**A comparison of crystals that contain hafnium by density, Poisson's ratio, bulk modulus and transverse speed of sound**

This table contains 14 crystals that contain hafnium together with their density, Poisson's ratio, bulk modulus and transverse speed of sound. None of the values were taken from elsewhere, since I calculated all of them with PET-OMAD-S in UPET 0.3.1.

```
crystal	density (g/cm³)	Poisson's ratio	bulk modulus (GPa)	transverse speed of sound (km/s)
HfW3C4 (P-43m)	12.150	0.434	245.8	1.7
HfTi2NbSi4 (Pmmm)	6.504	0.377	138.0	2.4
HfZnCu2 (Heusler)	10.911	0.376	133.2	1.8
HfPt (Cmcm)	16.973	0.345	181.1	1.9
BaHfInGe2 (Cmmm)	7.883	0.340	57.3	1.6
Hf3Be (P6_3/mmc)	12.307	0.337	99.2	1.7
ZrHfGa (Ima2)	9.671	0.285	106.0	2.3
HfNbN2 (P-6m2)	11.420	0.278	264.7	3.5
Sr3Hf3Al16 (C2/m)	4.613	0.260	66.1	2.9
HfWN2 (C2/m)	14.970	0.252	294.0	3.4
Zr5Hf3C2N6 (Pm)	9.623	0.244	236.7	3.9
Zr3HfSi4Se2S2 (I4mm)	6.334	0.236	120.0	3.5
Hf3TaB8 (P6/mmm)	11.665	0.156	230.7	4.2
HfV2B6 (R-3m)	7.562	0.152	245.7	5.4
```

At the top of the range for Poisson's ratio is HfW3C4 with 0.434, and at the bottom is HfV2B6 with 0.152. The Poisson's ratio and the transverse speed of sound mostly move in opposite directions: when the Poisson's ratio is higher, the transverse speed of sound is usually lower. An example that breaks the pattern is HfTi2NbSi4 compared with Hf3Be. Its Poisson's ratio (0.377) is higher than that of Hf3Be (0.337), and still its transverse speed of sound (2.4 km/s) is higher than the 1.7 km/s of Hf3Be. The comparison of HfZnCu2 with BaHfInGe2 breaks the tendency too: HfZnCu2 has a higher Poisson's ratio, 0.376 rather than 0.340, but a transverse speed of sound that is higher, 1.8 km/s rather than 1.6 km/s. These results do not show that each crystal can be made. Some of them exist only on paper.